The table below lists the degree of spin polarisation near the Fermi level and formation energy of 10 crystals that contain magnesium, all calculated with PBEsol in Quantum ESPRESSO.

| crystal | structure | degree of spin polarisation (%) | formation energy (eV/atom) |
|---|---|---|---|
| Li2MgMnPd4 | R-3m | 3.4 | -0.438 |
| Mg4MnO5 | I4/mmm | 14.7 | -2.462 |
| MgCrSi | C2 | 22.3 | 0.088 |
| MgMn2Ni4Si | R-3m | 23.1 | -0.228 |
| Mg2Cu3O5 | I-4m2 | 30.3 | -1.303 |
| Mg4ReN4 | P-43m | 41.1 | -0.063 |
| MgFePb2O4 | Pmmm | 64.2 | -1.274 |
| Mg2Fe3Co3C2 | P4mm | 70.3 | -0.049 |
| Mg2FeF6 | Fm-3m | 93.3 | -2.214 |
| Mg3Cu2O5 | R-3m | 99.9 | -1.774 |

In this table, the formation energy and the degree of spin polarisation near the Fermi level show no clear relation to each other. The degree of spin polarisation near the Fermi level spans from 3.4 % for Li2MgMnPd4 up to 99.9 % for Mg3Cu2O5. For the 3 entries that contain manganese, the mean degree of spin polarisation near the Fermi level comes to 13.7 %, while the remaining crystals average 60.2 %.